This table covers 7 nitrogen-doped crystals. It shows change in volume per atom, maximum atomic spin moment, distance to the site's neighbours and gap between filled and empty levels. Each value is an r2SCAN+D4 result from the unnamed code.

| crystal | crystal structure | defect | change in volume (%) | max. spin moment of an atom (μB) | mean distance to neighbours (Å) | gap between filled and empty levels (eV) |
|---|---|---|---|---|---|---|
| CdHClO | P6_3mc | N-doped, cell of 32 atoms | 0.374 | 0.2 | 1.0222 | 0.000 |
| Si2CO6 | C2 | N-doped, cell of 54 atoms | 1.272 | 0.3 | 1.5453 | 1.747 |
| Mg2SiO4 | P-3m1 | N-doped, cell of 42 atoms | 0.658 | 0.5 | 1.6740 | 0.000 |
| ZnSe2O5 | Pbcn | N-doped, cell of 32 atoms | 0.203 | 0.5 | 1.8333 | 0.614 |
| AuO | P2_1/c | N-doped, cell of 32 atoms | 0.398 | 0.6 | 1.9634 | 0.190 |
| MgZn3O4 | P3m1 | N-doped, cell of 32 atoms | 0.203 | 0.4 | 1.9672 | 0.000 |
| MgO | rock salt | N-doped, cell of 32 atoms | 1.009 | 0.6 | 2.1224 | 0.000 |

N-doped AuO and N-doped MgZn3O4 have nearly the same distance to the site's neighbours, 1.9634 Å and 1.9672 Å. Their maximum atomic spin moment differs clearly: 0.6 μB against 0.4 μB. In most cases, the maximum atomic spin moment is larger when the distance to the site's neighbours is larger. This is a tendency, not a law. N-doped MgZn3O4 goes against this. Its distance to the site's neighbours is larger than that of N-doped Mg2SiO4, 1.9672 Å against 1.6740 Å. Yet its maximum atomic spin moment is smaller: 0.4 μB against 0.5 μB.